In this section I turn to 17 crystals of four elements. Their bulk modulus, density and Poisson's ratio, as listed below, come from calculations with SevenNet-l3i5 that I carried out in SevenNet 0.13.0.

| crystal | bulk modulus (GPa) | density (g/cm³) | Poisson's ratio |
|---|---|---|---|
| MgZn3Si4N8 (R-3m) | 246 | 5.24 | 0.355 |
| TiV2MoN4 (P-3m1) | 242 | 6.58 | 0.370 |
| BaZrAl2O6 (P4/mmm) | 186 | 5.84 | 0.261 |
| BaCaSn2O6 (P4/mmm) | 143 | 6.03 | 0.262 |
| TiCd2SnO6 (R3) | 135 | 6.24 | 0.368 |
| In2Ni6BiSb (Pmm2) | 111 | 9.31 | 0.407 |
| Pb2Sb3AsO12 (P312) | 95 | 6.54 | 0.305 |
| Li6NbAsO8 (P2) | 87 | 3.77 | 0.264 |
| AlIn2P2N (Imm2) | 82 | 4.60 | 0.339 |
| Mg2SiSnO6 (Cc) | 70 | 4.17 | 0.230 |
| Zn2Ge2AsP3 (C2) | 69 | 4.34 | 0.320 |
| ZnCdSn2O6 (Cm) | 56 | 6.07 | 0.279 |
| LiTi2SbS6 (R3) | 50 | 3.45 | 0.337 |
| TiFeCu2Se4 (I-42m) | 49 | 5.08 | 0.396 |
| BaSrIN (R3m) | 36 | 5.01 | 0.297 |
| Ba3Na3Bi2P (P-6) | 29 | 4.95 | 0.289 |
| Cs6IClO2 (P-6m2) | 14 | 3.99 | 0.389 |

- The highest Poisson's ratio in the table belongs to In2Ni6BiSb and the lowest to Mg2SiSnO6.
- I can see no clear relation between Poisson's ratio and density in this table.
- The mean Poisson's ratio is 0.368 for the 4 crystals that contain titanium and 0.307 for all the others.

These results do not tell us which of the crystals can be made in practice. Several of them exist only as calculated structures.